Each row gives one of 8 point defects in crystals that contain bromine, with the outward shift of the neighbours, maximum shift of a host atom and defect formation energy calculated with SevenNet-0+D3(BJ) in SevenNet.

```
crystal	crystal structure	defect	mean outward shift of neighbours (Å)	max. shift of a host atom (Å)	defect formation energy (eV)
H6C6Br3N	P2_1/m	H vacancy (site 3 of 5), cell of 31 atoms	-0.131	0.249	2.47
TiBrN	Pmmn	Br vacancy, cell of 23 atoms	0.107	0.185	2.37
BiSBr	Pnma	Br-on-S antisite, cell of 24 atoms	0.178	0.258	-0.29
Hf2BrN2Cl	R3m	Hf vacancy (site 2 of 2), cell of 23 atoms	0.185	0.233	11.35
Cs3I2Br	Cmmm	Br vacancy, cell of 23 atoms	0.225	0.261	2.42
K4Br2O	I4/mmm	O vacancy, cell of 34 atoms	0.234	0.502	3.18
Te6Br2O11	Cmcm	O vacancy (site 1 of 4), cell of 37 atoms	0.483	0.483	2.38
BeBr2	Ibam	Br vacancy, cell of 29 atoms	0.515	0.524	0.68
```

In this table, the defect formation energy and the maximum shift of a host atom show no clear relation. The highest defect formation energy is found for the Hf vacancy in Hf2BrN2Cl and the lowest for the Br-on-S antisite in BiSBr, with 11.35 eV and -0.29 eV. Energies are for neutral defects and refer to the pure elements as the source and sink of atoms.